### Crystals that contain thallium: maximum atomic spin moments

For 9 crystals that contain thallium, the maximum atomic spin moments are given in the following table. The values were obtained from calculations with r2SCAN in VASP. A different method, PBE+U, had been used to relax the crystal structures before these calculations were made. Unlike the other values, the mean atomic mass is not a calculated result. It is taken from the formula.

\begin{tabular}{lrrr}
\hline
crystal & structure & max. spin moment of an atom (μB) & mean atomic mass (u) \\
\hline
Tl2Ni2O3F2 & C2/m & 1.6 & 68 \\
TlNi2F6 & P4\_2/mnm & 1.7 & 48 \\
TlNiCuO2 & Pnma & 1.1 & 72 \\
Rb2CrTlF6 & Fm-3m & 2.9 & 54 \\
VTlO3 & Pbcm & 0.0 & 61 \\
LiCrTlF6 & P-3 & 2.8 & 42 \\
TlFeSn2O6 & P4mm & 3.8 & 59 \\
VTlOF3 & P2\_1 & 1.1 & 55 \\
Ti2V2Tl2O11 & C2/m & 0.8 & 46 \\
\hline
\end{tabular}

From these values, no clear connection between maximum atomic spin moment and mean atomic mass can be drawn. The smallest maximum atomic spin moment in this set, 0.0 μB, belongs to VTlO3, and the largest maximum atomic spin moment, 3.8 μB, belongs to TlFeSn2O6.